Volume per atom and formation energy of crystals of space group P2_1/c that contain germanium

Using VASP 6.6.1 with PBE, the volume per atom and formation energy were calculated for 11 crystals of space group P2_1/c that contain germanium. The table shows the results.

| crystal | volume per atom (Å³) | formation energy (eV/atom) |
|---|---|---|
| ZnGeN2 | 12.38 | -0.122 |
| LaNiGe | 20.79 | -0.700 |
| GeS2O6 | 13.71 | -1.219 |
| Ni2SiGe | 12.99 | -0.400 |
| Co2SiGe | 12.47 | -0.367 |
| Pr2Mn3Ge4 | 19.22 | -0.335 |
| GePSe3 | 26.25 | -0.138 |
| CdGeN2 | 14.49 | 0.114 |
| Lu2V3Ge4 | 16.81 | -0.583 |
| Pd2SiGe | 15.83 | -0.493 |
| Pt2SiGe | 16.12 | -0.569 |

Sorting by formation energy does not bring the volume per atom into any recognisable order for this set. The series Ni2SiGe -0.400 eV/atom, Pd2SiGe -0.493 eV/atom, Pt2SiGe -0.569 eV/atom replaces one element by the next in its group, and each step lowers the formation energy.